# On the mean nearest-neighbour distance, interlayer binding energy and layer spacing of sheets that contain bismuth

The following table gives calculated values of the mean nearest-neighbour distance, interlayer binding energy and layer spacing for 6 sheets that contain bismuth. All calculations were carried out with PET-OMAD-S+D3(BJ) in UPET.

```
crystal,form,mean nearest-neighbour distance (Å),binding energy of the two layers (J/m²),layer spacing (Å)
Bi2S3,"parallel, S over a deeper S",2.7460,0.5441,8.95
InBiTe2Se,"turned 180°, Te over In",2.9156,0.6914,9.52
ScBiTeSe2,"parallel, Te over Sc",2.7909,0.7107,9.59
BiSbTe2S,"turned 180°, Te over S",2.9214,0.6496,9.61
BiSbTe3,"parallel, Te over a deeper Te",3.0190,0.7326,9.86
Bi2Te2Se,"turned 180°, Te over Se",3.0105,0.6439,9.88
```

Among the crystals of the table, BiSbTe3 had the largest mean nearest-neighbour distance, at 3.0190 Å, and Bi2S3 the smallest, at 2.7460 Å. The mean nearest-neighbour distance and the layer spacing went largely together: a larger mean nearest-neighbour distance usually came with a larger layer spacing. One exception was InBiTe2Se: its mean nearest-neighbour distance was larger than that of ScBiTeSe2 (2.9156 Å against 2.7909 Å), yet its layer spacing, 9.52 Å, was smaller than the 9.59 Å of ScBiTeSe2.